### Results for crystals of space group Immm: band gap, volume per atom and density

For 9 crystals of space group Immm, the table gives the band gap, volume per atom and density as we calculate them with r2SCAN, using VASP.

```
crystal    band gap (eV)  volume per atom (Å³)  density (g/cm³)
Mg5Zn2O7            3.30                 9.396            4.599
Ca2MgS3             3.07                21.348            2.601
Mg5Zn2S7            1.35                17.155            3.296
ZrGe2O6             1.26                10.004            6.132
VSn3O8              0.96                11.575            6.397
CdPb2S3             0.90                24.542            7.025
Mg5Zn2Se7           0.62                19.963            4.783
Pd2Mo               0.00                14.858           11.504
ZrTi4N5             0.00                10.093            5.803
```

Crystals with a higher density mostly have a smaller band gap. The tendency does not hold for CdPb2S3 and ZrTi4N5. Although CdPb2S3 has the higher density of the two, 7.025 g/cm³ against 5.803 g/cm³, its band gap of 0.90 eV is larger than the 0.00 eV of ZrTi4N5. A second exception involves ZrGe2O6 and Mg5Zn2Se7: ZrGe2O6 has the higher density (6.132 g/cm³ against 4.783 g/cm³), yet its band gap is larger than that of Mg5Zn2Se7 (1.26 eV against 0.62 eV). The series Mg5Zn2O7 3.30 eV, Mg5Zn2S7 1.35 eV, Mg5Zn2Se7 0.62 eV replaces one element by the next one down the group, and each step lowers the band gap. The mean band gap comes to 2.08 eV for the 4 crystals that contain magnesium and to 0.62 eV for the others.